# Fermi velocity and density of states near the Fermi level of crystals with the hcp structure

This table holds calculated Fermi velocity and density of states near the Fermi level for 8 crystals with the hcp structure. The method was WC, and the program was PySCF. Before these calculations, all structures had been relaxed with PBEsol.

| crystal | mean Fermi velocity (×10⁵ m/s) | DOS within 0.2 eV of the Fermi level (states/eV per atom) |
|---|---|---|
| Er | 0.8 | 5.9 |
| Tl | 12.7 | 0.4 |
| Lu | 3.1 | 1.6 |
| Ru | 6.7 | 0.8 |
| Sm | 1.3 | 4.0 |
| Hf | 4.0 | 0.8 |
| Tb | 1.2 | 3.2 |
| Sc | 2.4 | 1.9 |

Tl has the highest Fermi velocity in the table, 12.7 ×10⁵ m/s. The lowest belongs to Er, with 0.8 ×10⁵ m/s. Fermi velocity and density of states near the Fermi level tend to move in opposite directions in this table. The tendency fails for Sm and Tb: Fermi velocity 1.3 ×10⁵ m/s against 1.2 ×10⁵ m/s, density of states near the Fermi level 4.0 states/eV per atom against 3.2 states/eV per atom. The crystal with the higher Fermi velocity, Sm, has the higher density of states near the Fermi level.